Calculated minimum direct gap, entropy at 298 K and minimum optical phonon frequency for 6 crystals with the half-Heusler structure that contain antimony (PBEsol, Quantum ESPRESSO).

\begin{tabular}{lrrr}
\hline
crystal & minimum direct gap (eV) & entropy at 298 K (J/(K·mol of atoms)) & min. optical phonon at Γ (cm⁻¹) \\
\hline
TiIrSb & 1.7 & 31 & 194.64 \\
NbRuSb & 1.4 & 30 & 188.84 \\
YNiSb & 1.3 & 34 & 172.82 \\
ScPtSb & 0.9 & 34 & 159.09 \\
LiZnSb & 0.8 & 35 & 156.46 \\
YPtSb & 0.3 & 38 & 132.06 \\
\hline
\end{tabular}

The highest entropy at 298 K in the table is that of YPtSb (38 J/(K·mol of atoms)), the lowest that of NbRuSb (30 J/(K·mol of atoms)). The minimum direct gap broadly runs against the entropy at 298 K: a higher entropy at 298 K usually comes with a smaller minimum direct gap. Against the trend, TiIrSb has a minimum direct gap of 1.7 eV, larger than the 1.4 eV of NbRuSb, even though its entropy at 298 K of 31 J/(K·mol of atoms) is higher than the 30 J/(K·mol of atoms) of NbRuSb.